The band gap and density were calculated for 11 crystals of three elements. The method is HSE06. The program is VASP 6.6.1.

| crystal | band gap (eV) | density (g/cm³) |
|---|---|---|
| Nb6AlIn (Pm-3) | 0.00 | 8.2 |
| Al3GaRu2 (C2) | 0.61 | 7.1 |
| BaBiO3 (R-3) | 0.98 | 8.0 |
| B2SbAs (Cm) | 1.30 | 5.8 |
| ZrSO (P4/nmm) | 1.62 | 5.7 |
| Ba2SO (Pmma) | 2.29 | 5.2 |
| Nb2MoO8 (Cmm2) | 2.64 | 4.5 |
| TlSbF8 (Amm2) | 2.85 | 5.7 |
| MgZn2O3 (P-3m1) | 3.66 | 5.8 |
| SnSiO4 (Pmma) | 4.34 | 2.7 |
| MgCN2 (I-42d) | 5.43 | 1.9 |

The density is highest for Nb6AlIn (8.2 g/cm³) and lowest for MgCN2 (1.9 g/cm³). Crystals with a larger band gap mostly have a lower density. One exception is MgZn2O3. It has a larger band gap than Ba2SO (3.66 eV against 2.29 eV), but a higher density (5.8 g/cm³ against 5.2 g/cm³).